Computed surface energy, mean nearest-neighbour distance and density of states at the Fermi level across films with (100) faces

We report the surface energy, mean nearest-neighbour distance and density of states at the Fermi level of 8 films with (100) faces, calculated at the PBEsol level with the unnamed plane-wave code.

| crystal | crystal structure | film | surface energy (J/m²) | mean nearest-neighbour distance (Å) | DOS at the Fermi level (states/eV per atom) |
|---|---|---|---|---|---|
| Ta5Nb(100) | P2/m | 11.3 Å | 2.919 | 2.707 | 1.12 |
| AgSi4(100) | Fmmm | 4.9 Å | 0.445 | 2.426 | 0.22 |
| Co2NiSi6(100) | I4/mmm | 7.5 Å | 1.880 | 2.292 | 0.55 |
| NiPtSiGe(100) | Pmn2_1 | 3.6 Å | 1.396 | 2.359 | 0.74 |
| CoNiB2(100) | Pmn2_1 | 7.4 Å | 3.151 | 1.919 | 0.69 |
| CoB(100) | Pnma | 10.2 Å | 3.533 | 1.929 | 0.43 |
| NiSi(100) | Pnma | 12.7 Å | 2.444 | 2.262 | 0.43 |
| Ti2N(100) | I4_1/amd | 10.3 Å | 2.119 | 2.022 | 0.79 |

In this set, surface energy and density of states at the Fermi level appear unrelated. Crystals that contain silicon (4 in total) have a mean density of states at the Fermi level of 0.48 states/eV per atom, against 0.76 states/eV per atom for the others. Among all entries, Ta5Nb(100) has the highest density of states at the Fermi level at 1.12 states/eV per atom, while AgSi4(100) has the lowest at 0.22 states/eV per atom.